**Volume per atom, band gap and formation energy of crystals that contain oxygen**

Calculated values of the volume per atom, band gap and formation energy for 9 crystals that contain oxygen are collected in the table. The calculations used LDA in the unnamed plane-wave code. The mean atomic mass follows from the chemical formula alone and did not need any calculation.

```
crystal	structure	volume per atom (Å³)	mean atomic mass (u)	band gap (eV)	formation energy (eV/atom)
SiO2	rutile	7.66	20.03	5.8	-3.12
HfSiO4	I4_1/amd	10.50	45.10	5.4	-3.55
ZrHfO4	P2_1/c	12.31	55.62	3.7	-3.76
ZrSi3O8	Cmmm	8.82	25.29	2.8	-3.10
SiO2	fluorite	7.63	20.03	1.9	-2.03
BaRu2PbO6	Imm2	12.01	64.27	0.0	-1.68
TiTaNbVO8	Cm	12.33	41.72	0.0	-2.98
AlBiTeO2	I4mm	17.22	79.11	0.0	-1.50
IrRu3O8	P2/m	10.10	51.95	0.0	-1.34
```

With almost equal formation energy, −3.12 eV/atom for SiO2 (rutile) and −3.10 eV/atom for ZrSi3O8, the two crystals still differ clearly in band gap, 5.8 eV against 2.8 eV. A higher formation energy mostly goes with a smaller band gap in this table.

Against this tendency, SiO2 (rutile) has a higher formation energy than ZrHfO4 (−3.12 eV/atom against −3.76 eV/atom) and still a larger band gap (5.8 eV against 3.7 eV). The 4 crystals that contain silicon have a mean band gap of 4.0 eV. For the others, the mean is 0.7 eV.